# Calculated outward shift of the neighbours and maximum atomic spin moment for point defects in crystals that contain ruthenium

The table below lists the outward shift of the neighbours and maximum atomic spin moment of 6 point defects in crystals that contain ruthenium, all calculated with PBE in the unnamed code.

```
crystal       crystal structure                                      defect  mean outward shift of neighbours (Å)  max. spin moment of an atom (μB)
TiIr2RuO8                  Pmmm  Ir vacancy (site 1 of 2), cell of 23 atoms                                 0.144                             0.197
VIr2RuO8                   Cmm2   O vacancy (site 3 of 4), cell of 23 atoms                                -0.147                             0.632
GdPdRuSi2                 I-4m2         Si-on-Pd antisite, cell of 25 atoms                                 0.029                             6.968
Ba2Sr2RuMoO8               Amm2  Ba vacancy (site 1 of 2), cell of 27 atoms                                 0.057                             0.655
BaSrRu2O6                  Imm2   O vacancy (site 1 of 3), cell of 29 atoms                                -0.023                             1.214
KBa3Ru2O9              P6_3/mmc                Ru vacancy, cell of 29 atoms                                 0.337                             1.078
```

Knowing the outward shift of the neighbours of a crystal in this table tells one little about its maximum atomic spin moment. The maximum atomic spin moment is largest for the Si-on-Pd antisite in GdPdRuSi2 and smallest for the Ir vacancy in TiIr2RuO8, at 6.968 μB and 0.197 μB respectively.